I run PBE calculations in VASP for 16 crystals that contain cadmium, and the table shows the resulting density and volume per atom. Unlike the other columns, the mean atomic mass follows directly from the formula.

| crystal | structure | density (g/cm³) | volume per atom (Å³) | mean atomic mass (u) |
|---|---|---|---|---|
| Be3CdO4 | P-62c | 4.24 | 10.0 | 25.43 |
| CrCdB3 | P4mm | 5.63 | 11.6 | 39.37 |
| Li2Cd | Fd-3m | 3.28 | 21.3 | 42.10 |
| MgCdS4 | I4/mmm | 3.15 | 23.3 | 44.16 |
| BaMg6Cd | Amm2 | 2.97 | 27.7 | 49.45 |
| Mg5CdSe6 | P3m1 | 3.57 | 27.4 | 58.98 |
| BeCd3S4 | P6/mmm | 5.29 | 18.6 | 59.31 |
| ZnCd2SeS2 | I4/mmm | 4.24 | 28.3 | 72.22 |
| CdS | P6/mmm | 3.56 | 33.6 | 72.23 |
| CdGeAs2 | P-4m2 | 5.24 | 26.5 | 83.72 |
| Be2CdTe3 | P3m1 | 5.28 | 26.9 | 85.54 |
| Cd2Se3 | P4/mmm | 4.46 | 34.4 | 92.35 |
| CdSe | Pnma | 4.67 | 34.1 | 95.69 |
| BeCdRe | P4/nmm | 11.06 | 15.4 | 102.54 |
| CdTe | P3_121 | 6.15 | 32.4 | 120.00 |
| CdTe4 | P4/mmm | 5.93 | 34.9 | 124.56 |

The volume per atom ranges from 10.0 Å³ for Be3CdO4 up to 34.9 Å³ for CdTe4. I see a tendency for the mean atomic mass to be higher in crystals whose volume per atom is larger.

Against this tendency, BaMg6Cd has a larger volume per atom than BeCdRe (27.7 Å³ against 15.4 Å³) and yet a lower mean atomic mass (49.45 u against 102.54 u). Of the crystals in the table, 4 contain beryllium. Their mean volume per atom is 17.7 Å³, against 28.0 Å³ for the others.